## Calculated change in volume per atom, distance to the site's neighbours and substitution energy of germanium-doped crystals that contain nitrogen

The table covers 10 germanium-doped crystals that contain nitrogen. Its columns give the change in volume per atom, distance to the site's neighbours and substitution energy, as calculated with PET-OMat-S in UPET 0.3.1.

| crystal | crystal structure | defect | change in volume (%) | mean distance to neighbours (Å) | substitution energy (eV) |
|---|---|---|---|---|---|
| Al3GaIn2N6 | P3m1 | Ge-doped, cell of 36 atoms | 0.359 | 1.9450 | 2.904 |
| Al2PN | R3m | Ge-doped, cell of 28 atoms | 0.117 | 2.3993 | 1.969 |
| AlGa4B3N8 | Pmm2 | Ge-doped, cell of 32 atoms | -0.409 | 1.8552 | 1.044 |
| B2PN | R3m | Ge-doped, cell of 52 atoms | 2.902 | 1.8599 | 4.809 |
| Si3N4 | P6_3/m | Ge-doped, cell of 28 atoms | 1.523 | 1.8362 | 2.552 |
| Ga4AsN3 | P-43m | Ge-doped, cell of 32 atoms | 0.294 | 2.0614 | 0.756 |
| AlGa2In3N6 | P3m1 | Ge-doped, cell of 36 atoms | -2.169 | 1.8902 | -0.723 |
| Si2N2O | Cmc2_1 | Ge-doped, cell of 30 atoms | 1.277 | 1.8174 | 2.825 |
| Al3Ga3PN5 | P3m1 | Ge-doped, cell of 36 atoms | 1.097 | 1.9320 | 2.285 |
| Al2GaN3 | Cm | Ge-doped, cell of 24 atoms | 0.408 | 1.9075 | 3.682 |

Most crystals with a higher substitution energy also show a larger change in volume per atom. Ge-doped Al2GaN3 and Ge-doped Si3N4 are an exception. Ge-doped Al2GaN3 has the higher substitution energy (3.682 eV against 2.552 eV). Yet its change in volume per atom is smaller, at 0.408 % against 1.523 %. Of the crystals in the table, Ge-doped B2PN has the largest change in volume per atom, at 2.902 %. Ge-doped AlGa2In3N6 has the smallest, at -2.169 %. The table holds 6 crystals that contain aluminium. The mean change in volume per atom is -0.100 % for these and 1.499 % for the rest. Each defect is neutral. Its energy is given for atoms exchanged with the pure elements.